Results for films with (100) faces that contain oxygen: surface energy and mean nearest-neighbour distance

Here are 10 films with (100) faces that contain oxygen. For each one we give the surface energy and mean nearest-neighbour distance, calculated with MACE-MPA-0+D3(BJ) in MACE 0.3.16.

```
crystal       crystal structure    film  surface energy (J/m²)  mean nearest-neighbour distance (Å)
ZnSiO3(100)                C2/m   5.0 Å                   1.64                                1.764
HfO2(100)                Pca2_1  10.4 Å                   1.51                                2.008
TiSnO4(100)                Cmmm  10.0 Å                   1.34                                1.949
Mg5ZnO6(100)               C2/m  19.2 Å                   1.17                                2.100
MgBi2O6(100)           P4_2/mnm   9.7 Å                   1.01                                2.084
ZrGeO4(100)                Cmmm   6.5 Å                   0.85                                1.904
SiGeO4(100)             P-42_1m   4.4 Å                   0.76                                1.678
CuBiSeO(100)             P4/nmm   4.0 Å                   0.66                                2.263
GeO2(100)              P4_12_12   7.4 Å                   0.64                                1.759
LiTaO3(100)                Cmcm   9.9 Å                   0.40                                1.907
```

Of all crystals here, ZnSiO3(100) has the highest surface energy: 1.64 J/m². LiTaO3(100) has the lowest surface energy: 0.40 J/m². Knowing the surface energy of a crystal in this table does not tell you much about its mean nearest-neighbour distance. The 3 crystals that contain germanium have a mean surface energy of 0.75 J/m². For the others the mean is 1.10 J/m².